Calculated formation energy and Debye temperature are given for 8 crystals of four elements. The calculations were done with SevenNet-l3i5 in SevenNet.

| crystal | structure | formation energy (eV/atom) | elastic Debye temperature (K) |
|---|---|---|---|
| K2NaSbS4 | I-42m | -0.868 | 127.69 |
| TaPb2AsS6 | C2/m | -0.478 | 189.75 |
| CdAg2SnS4 | Ama2 | -0.358 | 191.59 |
| LaInAu2O4 | C2/m | -1.552 | 206.62 |
| NiIr3Si3Ge | Pm | -0.567 | 266.47 |
| Mg2Zn5CdO8 | Pm | -1.659 | 386.91 |
| HfZn4SnO8 | P2/m | -1.875 | 423.68 |
| AlGa2InO6 | Pm | -1.997 | 457.54 |

At the top of the range in formation energy stands CdAg2SnS4, with -0.358 eV/atom. At the bottom stands AlGa2InO6, with -1.997 eV/atom. When the crystals are compared, a higher formation energy is usually matched by a lower Debye temperature.

One exception is CdAg2SnS4 compared with K2NaSbS4: CdAg2SnS4 has the higher formation energy of the two (-0.358 eV/atom against -0.868 eV/atom), yet its Debye temperature is higher (191.59 K against 127.69 K). Averaged over the 4 crystals that contain oxygen, the formation energy is -1.771 eV/atom. Averaged over the others, it is -0.568 eV/atom.